Point defects in crystals that contain copper compared by change in volume per atom and distance to the site's neighbours

Using UPET 0.3.1 with PET-OMAD-S, we calculated the change in volume per atom and distance to the site's neighbours of 8 point defects in crystals that contain copper. Here are the numbers.

```
crystal      crystal structure                     defect  change in volume (%)  mean distance to neighbours (Å)
CuS                   P6_3/mmc                   4.17% Ag                   1.1                            2.320
Cu5AuSn2                  Amm2                     25% Pb                   2.5                            2.887
CuAuSn2                   P312                   11.1% Ag                   1.0                            2.833
Sc4Zn2CuIr                R-3m  Y-doped, cell of 32 atoms                   1.3                            2.899
SrCuAs                P6_3/mmc                   12.5% Sn                   2.6                            2.535
Cu2AuPd6Sn3               Pmmm                     25% Ga                   1.4                            2.808
Ba2YCu3O7                 Pmmm                   8.33% In                   2.1                            2.074
CuO                   P4_2/mmc  H-doped, cell of 32 atoms                  -1.3                            1.793
```

In this table there is no clear relation between the change in volume per atom and the distance to the site's neighbours. Among the 3 crystals that contain tin, the mean distance to the site's neighbours comes to 2.843 Å. The other crystals reach a mean of 2.324 Å. Looking at the distance to the site's neighbours, Y-doped Sc4Zn2CuIr comes out on top with 2.899 Å, and H-doped CuO comes last with 1.793 Å.